Results for crystals of space group Amm2 that contain phosphorus: minimum direct gap, mean nearest-neighbour distance and density

The following 9 crystals of space group Amm2 that contain phosphorus are shown with minimum direct gap, mean nearest-neighbour distance and density. The calculations used PBEsol and were run in Quantum ESPRESSO.

```
crystal,minimum direct gap (eV),mean nearest-neighbour distance (Å),density (g/cm³)
GaIn3AsP3,0.4,2.4624,4.9
TiPN3,0.5,1.7008,3.2
ZrPN3,0.6,1.7356,3.8
HfPN3,0.8,1.7320,5.8
Al2GaInP4,1.3,2.3819,3.5
AlGa2InP4,1.3,2.3785,3.9
Al3InP4,1.4,2.3832,3.1
Al3GaP4,1.5,2.3637,2.8
K5PS4Cl2,2.8,2.6410,2.0
```

K5PS4Cl2 has the largest minimum direct gap in the table, 2.8 eV. GaIn3AsP3 has the smallest minimum direct gap, 0.4 eV. In general, the higher the density, the smaller the minimum direct gap. Not every pair fits. For AlGa2InP4 the density is 3.9 g/cm³, for TiPN3 it is 3.2 g/cm³, so AlGa2InP4 has the higher density. Its minimum direct gap, 1.3 eV, is still larger than that of TiPN3, 0.5 eV. Averaged over the 3 crystals that contain nitrogen, the minimum direct gap is 0.6 eV. For the others it is 1.4 eV.